### Computed maximum zone-centre phonon frequency without LO shift, formation energy and volume per atom for crystals that contain zinc

Below are 7 crystals that contain zinc with their maximum zone-centre phonon frequency without LO shift, formation energy and volume per atom. The values come from calculations with PET-MAD-S 1.6+D3(BJ), run in UPET 0.3.1. The mean atomic mass was not calculated with the other values. It is taken from the formula.

| crystal | structure | max. phonon at Γ, no LO shift (cm⁻¹) | formation energy (eV/atom) | mean atomic mass (u) | volume per atom (Å³) |
|---|---|---|---|---|---|
| ZnPbTe2 | P-4m2 | 161.8 | −0.3252 | 131.9 | 36.514 |
| Zn4HgTe5 | Imm2 | 191.4 | −0.4862 | 110.0 | 29.205 |
| ZnPbSe2 | R3m | 256.4 | −0.5366 | 107.6 | 28.803 |
| MgZnTe2 | P-4m2 | 283.8 | −0.8006 | 86.2 | 30.396 |
| Zn2Cd3Te3S2 | R3m | 314.4 | −0.6246 | 91.5 | 27.923 |
| MgZn3Cl8 | Immm | 338.2 | −1.5632 | 42.0 | 20.820 |
| ZnS | wurtzite | 340.8 | −1.0569 | 48.7 | 19.299 |

Here the formation energy and the mean atomic mass put the crystals in one and the same order. The table can be split by whether the crystals contain tellurium. The 4 that do have a mean formation energy of −0.5592 eV/atom. The others have a mean of −1.0522 eV/atom.